# Debye temperature, refractive index, Grüneisen parameter and Young's modulus of crystals of space group P-43m that contain selenium, computed values

The table below lists the Debye temperature, refractive index, Grüneisen parameter and Young's modulus of 14 crystals of space group P-43m that contain selenium, all calculated with PBEsol in VASP.

```
crystal	elastic Debye temperature (K)	long-wavelength refractive index	Grüneisen parameter at 300 K	Young's modulus (GPa)
K7NaSe4	185	1.86	1.37	20.92
Na7LiSe4	264	2.00	1.37	36.92
KNa7Se4	240	1.98	1.33	31.62
NaLi7Se4	346	2.09	1.25	54.61
Be4Te3Se	353	2.69	0.87	105.76
Be4TeSe3	412	2.56	0.87	121.11
Zn3BeSe4	306	2.64	0.84	85.86
Be4Se3S	495	2.44	0.84	138.03
Be4SeS3	617	2.36	0.82	153.18
Zn4SeS3	332	2.53	0.81	86.98
Zn4Se3S	288	2.67	0.80	77.60
NbCu3Se4	247	2.80	0.79	61.59
MgZn3Se4	261	2.58	0.69	63.25
Mg4TeSe3	224	2.24	0.46	38.31
```

At one end of the range stands Be4SeS3, whose Young's modulus of 153.18 GPa is the highest in the table, and at the other end K7NaSe4, with 20.92 GPa. The Debye temperature and the Young's modulus tend to rise together: where the Debye temperature is higher, the Young's modulus is mostly higher too. This is not without exceptions. NaLi7Se4, whose Debye temperature of 346 K is higher than that of Zn4Se3S (288 K), has a Young's modulus of 54.61 GPa, which is lower than the 77.60 GPa of Zn4Se3S. Taken separately, the 5 crystals that contain beryllium average 120.79 GPa in Young's modulus, and the rest average 52.42 GPa.